Results for crystals of space group I4/mmm that contain oxygen: effective hole mass, minimum direct gap and volume per atom

The table lists the effective hole mass, minimum direct gap and volume per atom of 10 crystals of space group I4/mmm that contain oxygen, calculated with PBE in VASP. Mean atomic masses are taken from the formulas, not from the calculations.

| crystal | hole mass (mₑ) | minimum direct gap (eV) | volume per atom (Å³) | mean atomic mass (u) |
|---|---|---|---|---|
| Ca4Bi2O | 0.179 | 1.1 | 26.973 | 85 |
| SiPb2O4 | 0.880 | 2.1 | 13.420 | 72 |
| BaO2 | 2.898 | 2.3 | 16.957 | 56 |
| Sr3Zr2O7 | 1.421 | 3.4 | 15.274 | 46 |
| Li2Nb2PbO7 | 1.092 | 2.2 | 12.167 | 43 |
| Sr3Ti2O7 | 1.413 | 2.2 | 13.246 | 39 |
| Mg5Cd2O7 | 0.686 | 2.3 | 11.048 | 33 |
| LiCuO | 3.164 | 1.8 | 11.693 | 29 |
| Mg5Zn2O7 | 0.869 | 3.2 | 9.770 | 26 |
| Mg4ZnO5 | 0.859 | 3.4 | 9.713 | 24 |

The volume per atom ranges from 9.713 Å³ for Mg4ZnO5 to 26.973 Å³ for Ca4Bi2O. Crystals with a larger volume per atom tend to have a higher mean atomic mass as well. BaO2 and SiPb2O4 depart from this. BaO2 has the larger volume per atom (16.957 Å³ against 13.420 Å³), yet its mean atomic mass is lower (56 u against 72 u). Dividing the table by whether the crystals contain magnesium gives 3 crystals with a mean volume per atom of 10.177 Å³ and a remainder with a mean of 15.676 Å³. With almost equal volumes per atom, 13.420 Å³ for SiPb2O4 and 13.246 Å³ for Sr3Ti2O7, the two crystals still differ markedly in mean atomic mass: 72 u against 39 u.